**Worked example: the effective hole mass and minimum direct gap of crystals that contain tellurium**

For 12 crystals that contain tellurium, the effective hole mass and minimum direct gap were computed with LDA. The program used was GPAW 26.7.0. The table summarises the results. All structures had been relaxed beforehand, using r2SCAN+D3(BJ). We should point out that the mean atomic mass is simply obtained from the formula and was not calculated.

```
crystal       structure  mean atomic mass (u)  hole mass (mₑ)  minimum direct gap (eV)
In4TeSeS2            Pm                 91.25           0.160                     0.38
Mg2In2Te2Se3      P-3m1                 85.60           0.262                     1.13
GaTe               C2/m                 98.66           0.298                     0.87
TeBr2            rutile                 95.80           0.664                     0.54
WMoTeS3              Pm                 83.93           0.944                     1.49
Na4SrTe2F2       P4/mmm                 52.53           0.974                     0.64
Mo2TeSeS2          P3m1                 77.10           1.057                     1.18
Mo4TeSe4S3         P3m1                 76.96           1.069                     0.66
Mo2TeSe2S            Pm                 84.92           1.131                     0.96
TeBr               C2/m                103.75           1.579                     0.70
TeCl               C2/m                 81.53           1.596                     0.67
BiTeBr             Pnma                138.83           1.798                     1.13
```

The effective hole mass ranges from 0.160 mₑ for In4TeSeS2 to 1.798 mₑ for BiTeBr. If we compare minimum direct gap and effective hole mass, no consistent pattern emerges in this set. It is useful to divide the table into two groups. For the 3 crystals that contain bromine, the mean effective hole mass is 1.347 mₑ. For the other crystals it is 0.832 mₑ.